### Formation energy, density and mean nearest-neighbour distance in a set of crystals of space group Pmmm that contain oxygen

For this part of the report we calculated the formation energy, density and mean nearest-neighbour distance of 9 crystals of space group Pmmm that contain oxygen using PBE in VASP, and the results are collected in the table. Only the mean atomic mass is not a calculated result here. It follows from the formula alone.

```
crystal	formation energy (eV/atom)	density (g/cm³)	mean atomic mass (u)	mean nearest-neighbour distance (Å)
RbHf2AlSO5	-2.485	5.844	58.1	2.110
SrHfRuPbO6	-2.169	8.327	67.0	2.175
Si2SnPbO8	-1.609	6.442	42.5	1.903
MgZnCd2O4	-1.390	6.501	47.3	2.284
MgZnCu2O4	-1.236	5.993	35.1	2.119
CaCuSO	-1.194	3.752	37.9	2.261
CaPdSO	-1.147	4.542	48.6	2.303
CaCuSeO	-1.033	4.328	49.6	2.306
CaCuTeO	-0.717	4.420	61.8	2.394
```

Most of the time, the crystals whose formation energy is higher are also the ones whose mean nearest-neighbour distance is larger. Si2SnPbO8 and RbHf2AlSO5 depart from this pattern. The formation energy is higher for Si2SnPbO8 (-1.609 eV/atom) than for RbHf2AlSO5 (-2.485 eV/atom), yet the mean nearest-neighbour distance of Si2SnPbO8, at 1.903 Å, is smaller than the 2.110 Å found for RbHf2AlSO5.